We calculated the Poisson's ratio, density and shear modulus for 16 crystals of space group Pm that contain germanium with SevenNet-0 in SevenNet. The results are given in the table.

| crystal | Poisson's ratio | density (g/cm³) | shear modulus (GPa) |
|---|---|---|---|
| Co3Ni5Si3Ge5 | 0.385 | 7.407 | 37.4 |
| PtIrSiGe | 0.407 | 12.808 | 27.7 |
| Pt3IrSi3Ge | 0.417 | 12.455 | 26.7 |
| Pd3IrSi3Ge | 0.402 | 9.110 | 24.0 |
| PdPt7Si7Ge | 0.430 | 11.575 | 20.5 |
| GeSn2N4 | 0.326 | 5.523 | 37.0 |
| Ni8Si7Ge | 0.393 | 6.199 | 37.0 |
| Ni3IrSi3Ge | 0.398 | 8.290 | 36.2 |
| Si5Ge8Sn6C | 0.354 | 4.880 | 18.0 |
| GeSn5N8 | 0.344 | 5.565 | 35.1 |
| Si3Ge8Sn6C3 | 0.355 | 5.302 | 18.7 |
| Ti2TaPd3Si2Ge | 0.388 | 8.731 | 39.3 |
| Ti2PdRuGe4 | 0.388 | 7.600 | 33.1 |
| Ni6Pd2SiGe7 | 0.404 | 8.064 | 27.9 |
| Ni2PdIrGe4 | 0.410 | 9.795 | 26.1 |
| Si3Ge2SnN8 | 0.328 | 4.440 | 69.0 |

On the whole, the density was higher where the Poisson's ratio was higher. Comparing PdPt7Si7Ge with PtIrSiGe gave a counterexample. The Poisson's ratio of PdPt7Si7Ge, 0.430, was higher than that of PtIrSiGe, 0.407, whereas its density, 11.575 g/cm³, was lower than the 12.808 g/cm³ found for PtIrSiGe. Taking only the 3 crystals that contain nitrogen, we obtained a mean Poisson's ratio of 0.333, compared with 0.395 for all others.